For 8 crystals that contain tantalum, mean nearest-neighbour distance, formation energy and density were calculated with PBEsol using CP2K. The results are listed below.

| crystal | mean nearest-neighbour distance (Å) | formation energy (eV/atom) | density (g/cm³) |
|---|---|---|---|
| TaNbO5 (Pm) | 1.921 | -2.8160 | 6.107 |
| Ta2NbAl9 (Fmmm) | 2.713 | -0.3505 | 6.125 |
| NaLiTa2Se6 (Cmmm) | 2.623 | -0.6642 | 6.222 |
| YTaO4 (P2_1/c) | 2.000 | -3.3207 | 7.170 |
| TaNbCrMoC2 (P3m1) | 2.083 | -0.3549 | 10.017 |
| TiTaCu2 (Pmmm) | 2.681 | 0.0097 | 10.437 |
| Ta2VN3 (P3) | 2.017 | -1.4108 | 11.941 |
| Ta2C (P-31m) | 2.164 | -0.6516 | 15.280 |

The table shows a tendency for formation energy to be higher where mean nearest-neighbour distance is larger. NaLiTa2Se6 and TaNbCrMoC2 run against this tendency. NaLiTa2Se6 has the larger mean nearest-neighbour distance, 2.623 Å against 2.083 Å, yet its formation energy is lower: -0.6642 eV/atom against -0.3549 eV/atom.